Results for crystals that contain yttrium: formation energy and mean nearest-neighbour distance

For 13 crystals that contain yttrium, the table lists formation energy and mean nearest-neighbour distance. These are calculated values, obtained with PET-OMAD-S in UPET 0.3.1. The mean atomic mass isn't a calculated result, of course: it follows directly from the formula.

```
crystal	formation energy (eV/atom)	mean nearest-neighbour distance (Å)	mean atomic mass (u)
LuYTl6 (P4/mmm)	-0.25	3.286	186
Y3Mg2In (P-3m1)	-0.28	3.194	72
YAuSn (P6_3mc)	-0.90	2.841	135
YInCu2 (Heusler)	-0.35	2.831	83
YSi2 (R-3m)	-0.61	2.576	48
YGaRh3 (cubic perovskite)	-0.15	2.440	93
YN (WC type)	-1.41	2.438	51
Y4AlGaN6 (P-3m1)	-1.38	2.291	45
YSc2InN4 (Cm)	-1.43	2.270	44
YScGaN3 (P3m1)	-1.31	2.238	41
YAlN2 (R-3m)	-1.42	2.197	36
Y2Sc4AlGaN8 (Cmmm)	-1.57	2.153	35
YSc2AlN4 (Cm)	-1.73	2.147	33
```

Of all the crystals here, YGaRh3 has the highest formation energy (-0.15 eV/atom) and YSc2AlN4 the lowest (-1.73 eV/atom). If you compare two crystals, the one with the higher formation energy usually has the higher mean atomic mass as well. Y3Mg2In has a higher formation energy than YAuSn (-0.28 eV/atom against -0.90 eV/atom), but its mean atomic mass, 72 u, is lower than that of YAuSn, 135 u. If you take the 7 crystals that contain nitrogen, their mean formation energy comes to -1.46 eV/atom, against -0.42 eV/atom for the remainder.